Bulk modulus, mean nearest-neighbour distance, shear modulus and band gap of crystals of space group Cm that contain phosphorus

This table lists bulk modulus, mean nearest-neighbour distance, shear modulus and band gap for 11 crystals of space group Cm that contain phosphorus, all calculated with PBE in the unnamed code.

```
crystal       bulk modulus (GPa)  mean nearest-neighbour distance (Å)  shear modulus (GPa)  band gap (eV)
Al6As5P                     69.7                                 2.44                 41.0           1.49
Al2GaAs2P                   70.2                                 2.42                 42.7           1.48
Al2AsP                      74.7                                 2.41                 43.3           1.48
K4Na2Al2AsP3                23.5                                 2.81                 15.9           1.37
Al2Ga3BP6                   87.8                                 2.21                 57.4           1.22
Al4In2As5P                  62.8                                 2.47                 35.6           1.10
Al5Sb2As2P                  61.2                                 2.49                 35.8           1.00
GaInP2                      67.0                                 2.43                 39.4           0.82
Ga2AsP                      68.5                                 2.41                 45.8           0.81
Al2GaB3P6                  102.5                                 2.09                 73.3           0.57
In6SbAs3P2                  48.9                                 2.64                 24.8           0.00
```

Of all the crystals listed, Al2GaB3P6 comes out with the highest shear modulus, 73.3 GPa, while K4Na2Al2AsP3 has the lowest, 15.9 GPa. Crystals with a higher shear modulus mostly have a smaller mean nearest-neighbour distance. One exception is Al6As5P against GaInP2: Al6As5P has the higher shear modulus (41.0 GPa versus 39.4 GPa), but its mean nearest-neighbour distance is larger, 2.44 Å versus 2.43 Å. Take the 8 crystals that contain arsenic: mean shear modulus 35.6 GPa. The others: mean shear modulus 56.7 GPa.